# Table of net spin moment per atom and density of states near the Fermi level for crystals that contain phosphorus

For 7 crystals that contain phosphorus, net spin moment per atom and density of states near the Fermi level were calculated with WC using GPAW 26.7.0. The results are given below. Structural relaxation was performed separately, with PBE.

| crystal | structure | net moment per atom (μB) | DOS within 0.2 eV of the Fermi level (states/eV per atom) |
|---|---|---|---|
| FeCuP | P-62m | 0.6 | 0.5 |
| MnCoP | P-62m | 1.0 | 0.6 |
| LaCo2P2 | I4/mmm | 0.2 | 0.7 |
| CaMgV2P4 | P4/mmm | 0.2 | 0.8 |
| VMnP | P4/nmm | 0.3 | 0.8 |
| Mn4AlGaP4 | C2/m | 0.2 | 0.9 |
| Fe2P | P4/nmm | 0.9 | 1.0 |

Net spin moment per atom and density of states near the Fermi level do not follow each other in any evident way here.